# Zinc vacancies, calculated outward shift of the neighbours, maximum shift of a host atom and defect formation energy

The table lists the outward shift of the neighbours, maximum shift of a host atom and defect formation energy of 19 zinc vacancies, calculated with PET-OMat-S in UPET.

\begin{tabular}{lrrrrr}
\hline
crystal & crystal structure & defect & mean outward shift of neighbours (Å) & max. shift of a host atom (Å) & defect formation energy (eV) \\
\hline
ZnCdTeSe & Cm & Zn vacancy, +2.25\% biaxial strain in the (11-20) plane, cell of 31 atoms & -0.09 & 0.1 & 2.445 \\
Zn4SeS3 & P3m1 & Zn vacancy (site 2 of 4), cell of 31 atoms & -0.06 & 0.2 & 3.463 \\
TiZn2O4 & P4\_322 & Zn vacancy (6-fold site), cell of 27 atoms & 0.14 & 0.3 & 4.639 \\
Mg2Zn3SeS4 & R3m & Zn vacancy (site 3 of 3), cell of 39 atoms & 0.05 & 0.1 & 3.683 \\
ZnSiO3 & R32 & Zn vacancy, cell of 39 atoms & 0.07 & 0.4 & 4.193 \\
Li2ZnCdP2 & R3m & Zn vacancy, cell of 23 atoms & 0.09 & 0.2 & 2.360 \\
ZnNi & P4/mmm & Zn vacancy, +3\% biaxial strain in the (001) plane, cell of 31 atoms & -0.04 & 0.0 & 1.963 \\
MgZn3O4 & Cm & Zn vacancy (site 1 of 3), −2.4\% biaxial strain in the (11-20) plane, cell of 31 atoms & 0.12 & 0.2 & 5.243 \\
MgZn4CdO6 & P3m1 & Zn vacancy (site 3 of 4), cell of 35 atoms & 0.25 & 0.3 & 5.351 \\
ZnHg2S3 & P3m1 & Zn vacancy, cell of 23 atoms & 0.04 & 0.2 & 3.444 \\
ZnGeP2 & I-42d & Zn vacancy, cell of 31 atoms & -0.21 & 0.2 & 2.753 \\
BaZnAsF & P4/nmm & Zn vacancy, cell of 31 atoms & 0.03 & 0.2 & 1.760 \\
K4ZnP2 & R-3m & Zn vacancy, +1\% biaxial strain in the (0001) plane, cell of 27 atoms & -1.05 & 1.1 & 1.995 \\
Zn2InAgSe4 & Cm & Zn vacancy (site 1 of 2), cell of 31 atoms & -0.09 & 0.3 & 2.187 \\
Zn6TeSe3S2 & Pm & Zn vacancy (site 1 of 6), cell of 23 atoms & -0.09 & 0.2 & 2.601 \\
MgZnF4 & Cmmm & Zn vacancy, −2\% biaxial strain in the (001) plane, cell of 23 atoms & 0.12 & 0.1 & 8.453 \\
ZnGeN2 & P3m1 & Zn vacancy, cell of 35 atoms & 0.11 & 0.1 & 3.845 \\
Mg6Zn2BN & P4/mmm & Zn vacancy, cell of 39 atoms & 0.09 & 0.1 & 0.471 \\
MgZnCd2O4 & P3m1 & Zn vacancy, cell of 31 atoms & 0.25 & 0.3 & 5.505 \\
\hline
\end{tabular}

The defect formation energy and the outward shift of the neighbours generally rise together across the table. The tendency does not hold for the Zn vacancy in ZnGeP2 and the Zn vacancy in Mg6Zn2BN. The defect formation energy of the Zn vacancy in ZnGeP2 is higher, 2.753 eV against 0.471 eV, but its outward shift of the neighbours, -0.21 Å, is smaller than that of the Zn vacancy in Mg6Zn2BN, 0.09 Å. The defect formation energy ranges from 0.471 eV for the Zn vacancy in Mg6Zn2BN to 8.453 eV for the Zn vacancy in MgZnF4. Although the Zn vacancy in ZnNi and the Zn vacancy in K4ZnP2 differ little in defect formation energy, with 1.963 eV and 1.995 eV, the outward shift of the neighbours is -0.04 Å for the Zn vacancy in ZnNi and -1.05 Å for the Zn vacancy in K4ZnP2. Only neutral defects are treated, and atoms removed or added are taken from or given to the pure elements.